None of the numbers below were measured. The density of states near the Fermi level, maximum atomic spin moment and density of these 6 crystals that contain rubidium were calculated with r2SCAN in VASP. The mean atomic mass is simply worked out from the formula, not calculated like the other properties.

| crystal | structure | DOS within 0.2 eV of the Fermi level (states/eV per atom) | max. spin moment of an atom (μB) | mean atomic mass (u) | density (g/cm³) |
|---|---|---|---|---|---|
| RbCoCl3 | P6_3/mmc | 1.12 | 2.59 | 50 | 3.304 |
| RbCuCl3 | P6_3/mmc | 0.61 | 0.56 | 51 | 3.457 |
| Rb2ZnCoCl6 | P-3m1 | 0.54 | 2.59 | 51 | 3.316 |
| Rb2ZnCuCl6 | P-3m1 | 0.44 | 0.55 | 51 | 3.373 |
| RbV2SbO6 | I-42m | 0.35 | 1.10 | 41 | 5.902 |
| RbV2BiO6 | I-42m | 0.32 | 1.08 | 49 | 7.078 |

Of all the crystals here, RbCoCl3 has the highest density of states near the Fermi level (1.12 states/eV per atom) and RbV2BiO6 the lowest (0.32 states/eV per atom). Look down the table and a trend appears: crystals whose density of states near the Fermi level is higher usually have a density that is lower. RbCuCl3 and Rb2ZnCoCl6 go against this trend. RbCuCl3 has the higher density of states near the Fermi level (0.61 states/eV per atom against 0.54 states/eV per atom), yet its density is higher, at 3.457 g/cm³ against 3.316 g/cm³.